Calculated values of the density, formation energy and lattice parameter a are reported for 7 crystals of the NiAs type. All calculations were performed with SIESTA at the PBE level.

```
crystal  density (g/cm³)  formation energy (eV/atom)  a (Å)
GaBi                 8.4                      0.1003   4.08
CuBi                10.1                      0.1821   4.47
GaAs                 5.9                     -0.0037   3.80
HfSi                 8.5                     -0.4540   3.74
CdAs                 6.6                      0.1464   4.23
ZrSi                 4.8                     -0.5123   3.74
NiSi                 5.5                     -0.3633   3.53
```

The upper end of the lattice parameter a range is occupied by CuBi (4.47 Å) and the lower end by NiSi (3.53 Å). As a general tendency, crystals whose lattice parameter a is larger also have a higher formation energy. One counterexample is found in ZrSi, whose lattice parameter a is larger than that of NiSi (3.74 Å against 3.53 Å) while its formation energy is lower (-0.5123 eV/atom against -0.3633 eV/atom). The mean lattice parameter a is 3.67 Å for the 3 members that contain silicon and 4.14 Å for the remainder of the set.